Crystals of space group R-3m: densities of states near the Fermi level

Densities of states near the Fermi level of 7 crystals of space group R-3m, from r2SCAN calculations in VASP 6.6.1. Before these calculations, all structures were relaxed with PBE. Unlike the other columns, mean atomic mass follows directly from the formula.

```
crystal	mean atomic mass (u)	DOS within 0.2 eV of the Fermi level (states/eV per atom)
ZrV4N5	37	0.7
Hg2TeSe	152	0.6
GaAuTe2	130	0.5
GaCd6Bi	119	0.4
Hf5CN4	96	0.3
LiAu4	159	0.3
Cd2AsBr	95	0.2
```

Of all entries, ZrV4N5 has the highest density of states near the Fermi level and Cd2AsBr the lowest density of states near the Fermi level, with 0.7 states/eV per atom and 0.2 states/eV per atom. In this table, mean atomic mass does not follow density of states near the Fermi level in any clear way.